For 10 crystals of space group P4/mmm, we calculated the elastic constant C13 and elastic constant C11 with MACE-MPA-0, using MACE 0.3.16, and the results are collected in the table below. The mean atomic mass in the table is not a calculated result, but follows directly from the chemical formula.

```
crystal     C13 (GPa)  C11 (GPa)  mean atomic mass (u)
Ta3Ru2W        187.82        345                154.80
Cd6PtRuC2       59.92        128                 99.46
KRu2BiO6       141.09        210                 54.62
YBi2ClO4        31.99        162                 75.79
MnFePt6        192.36        330                160.16
Hf2VNi          78.45        191                116.65
Mn6ZnAlC2       97.25        279                 44.60
NbIr           166.94        433                142.56
BaCaCu2Se4      16.07         93                 77.55
TiCdCo6C2      127.83        360                 53.79
```

In general, the elastic constant C13 is higher where the elastic constant C11 is higher, although the trend is not strict. The trend does not hold for NbIr and MnFePt6. Although the elastic constant C11 of NbIr, 433 GPa, is higher than that of MnFePt6, 330 GPa, its elastic constant C13 is lower, at 166.94 GPa against 192.36 GPa. The highest elastic constant C11 in the table belongs to NbIr (433 GPa), and the lowest belongs to BaCaCu2Se4 (93 GPa).